**On the density of states near the Fermi level and work function of films that contain magnesium**

Below are the density of states near the Fermi level and work function of 8 films that contain magnesium. All values were calculated with PBEsol in VASP.

```
crystal,crystal structure,film,DOS within 0.2 eV of the Fermi level (states/eV per atom),work function (eV)
YMgAu2(110),–,"9 Å, Y at the surface",0.558,3.048
MgBi(11-20),WC type,5.5 Å,0.527,3.075
Lu2Mg3Sc(11-20),–,"10 Å, Sc at the surface",1.589,3.357
MgAl(001),P2/m,15.1 Å,0.389,3.748
MgScZnPt(110),–,"9 Å, Mg at the surface",0.521,3.929
MgNi(110),CsCl type,12.8 Å,0.530,3.982
MgHg2(001),C2/m,6.8 Å,0.419,4.047
MgAg(110),CsCl type,11.6 Å,0.342,4.170
```

The work function ranged from 3.048 eV for YMgAu2(110) to 4.170 eV for MgAg(110). Where the density of states near the Fermi level was higher, the work function was usually smaller. This did not hold for MgNi(110) and MgAl(001). MgNi(110) had a higher density of states near the Fermi level (0.530 states/eV per atom, against 0.389 states/eV per atom for MgAl(001)), and yet its work function was larger: 3.982 eV against 3.748 eV.